## Band gap, ionisation energy and electron affinity of single layers

For 11 single layers, band gap, ionisation energy and electron affinity were calculated with HSE06 using VASP 6.6.1. The results are tabulated below. The crystal structures were relaxed beforehand with PBE.

| crystal | band gap (eV) | ionisation energy (eV) | electron affinity (eV) |
|---|---|---|---|
| SrCdBr4 | 4.4 | 8.20 | 3.80 |
| MgSnBr6 | 3.1 | 8.21 | 5.08 |
| MnBi2Se4 | 1.4 | 5.93 | 4.51 |
| PtPbSe4 | 0.5 | 5.92 | 5.43 |
| CrI3 | 2.0 | 6.46 | 4.44 |
| CdO | 1.1 | 4.93 | 3.83 |
| MnF2 | 4.9 | 7.82 | 2.92 |
| MgSnI4Br2 | 2.1 | 7.32 | 5.22 |
| InCl | 3.5 | 5.67 | 2.17 |
| MnCl2 | 4.8 | 7.84 | 3.08 |
| MgO | 4.3 | 5.99 | 1.73 |

In most cases, the band gap decreases as the electron affinity increases. An exception: the electron affinity of MgSnBr6 is larger than that of CdO (5.08 eV against 3.83 eV), whereas its band gap is larger (3.1 eV against 1.1 eV). SrCdBr4 and CdO match closely in electron affinity, at 3.80 eV and 3.83 eV, while their band gap values, 4.4 eV and 1.1 eV, are clearly apart. The electron affinity is largest for PtPbSe4, at 5.43 eV, and smallest for MgO, at 1.73 eV. Separating the 3 crystals that contain bromine gives a mean electron affinity of 4.70 eV for them and 3.51 eV for the rest.